Listed below are the calculated lattice parameter b and lattice parameter a of 8 crystals of space group P1 that contain oxygen. All values come from PET-OMAD-S calculations carried out in UPET 0.3.1.

```
crystal,b (Å),a (Å)
ZrHfTi2O8,5.029,4.95
CdSiGeSnO7,5.483,4.77
SrCa3Zn2W2O12,5.601,5.44
Mg2WMoH4O10,5.806,5.68
Zr3HfO8,5.065,5.04
Sr3CaZn2W2O12,5.604,5.55
TiSi2GeN4O2,5.470,5.05
Ga3In5O12,5.422,5.31
```

On the whole, a larger lattice parameter b goes together with a larger lattice parameter a in this table. The tendency does not hold for every pair. For CdSiGeSnO7, the lattice parameter b is larger than for Zr3HfO8 (5.483 Å and 5.065 Å), but the lattice parameter a is smaller (4.77 Å and 5.04 Å). Separating the 3 crystals that contain tungsten from the rest gives a mean lattice parameter b of 5.670 Å for the former and 5.294 Å for the latter. Among these crystals, the lattice parameter b of Mg2WMoH4O10 is the largest, at 5.806 Å. That of ZrHfTi2O8 is the smallest, at 5.029 Å.